# Results for crystals of space group Pmmm that contain selenium: lattice parameter b and lattice parameter c

This page collects calculated lattice parameter b and lattice parameter c for 11 crystals of space group Pmmm that contain selenium. The calculations used LDA as implemented in CP2K 2026.2.

```
crystal       b (Å)  c (Å)
Ge4TeSeS2     5.528   7.79
Cd4TeSeS2     5.619   7.94
Cd4TeSe2S     5.679   8.04
Cd2Ge2Te3Se   5.873   8.25
Mg2Cd2Te3Se   5.895   8.30
Cd2Hg2Te3Se   5.898   8.35
Sn4TeSe2S     5.974   8.35
Sn3PbTeSe2S   5.991   8.40
Sn2Pb2TeSe2S  6.029   8.46
SnPb3TeSe2S   6.043   8.49
Pb4TeSe2S     6.082   8.53
```

The largest lattice parameter c in the table belongs to Pb4TeSe2S (8.53 Å), the smallest to Ge4TeSeS2 (7.79 Å). The lattice parameter b and the lattice parameter c tend to rise together: where the lattice parameter b is larger, the lattice parameter c is usually larger. Averaged over the 4 crystals that contain lead, the lattice parameter c is 8.47 Å. For the rest it is 8.15 Å.